# Single layers and their calculated band gap, electron affinity and ionisation energy

For 11 single layers, the band gap, electron affinity and ionisation energy listed here were obtained from calculations with PBEsol, carried out in SIESTA. These calculations start from structures that had been relaxed with PBE.

```
crystal,band gap (eV),electron affinity (eV),ionisation energy (eV)
ZrSnS4,0.18,6.357,6.54
Zr2Se3S,0.51,5.266,5.78
Sc4Te3Se3,0.71,4.899,5.61
Sn2Se3S,0.78,5.347,6.13
PtSnS4,1.21,4.912,6.13
Sc4Se3S3,1.54,5.042,6.58
SiGe5P6,1.55,4.074,5.62
GeP,1.62,3.947,5.56
Si2GeP3,1.74,3.920,5.66
Si5GeP6,1.80,3.894,5.69
SiP,1.81,3.864,5.67
```

In general, a larger band gap is accompanied by a smaller electron affinity, though the relation is not strict. The tendency does not hold for Sc4Se3S3 and Sc4Te3Se3. With a band gap of 1.54 eV, Sc4Se3S3 lies above Sc4Te3Se3 at 0.71 eV, yet the electron affinity of Sc4Se3S3 is larger, with 5.042 eV against 4.899 eV. The mean band gap is 1.70 eV for the 5 crystals that contain phosphorus, as against 0.82 eV for the rest of the table. Of the crystals in the table, SiP has the largest band gap, at 1.81 eV, and ZrSnS4 the smallest, at 0.18 eV.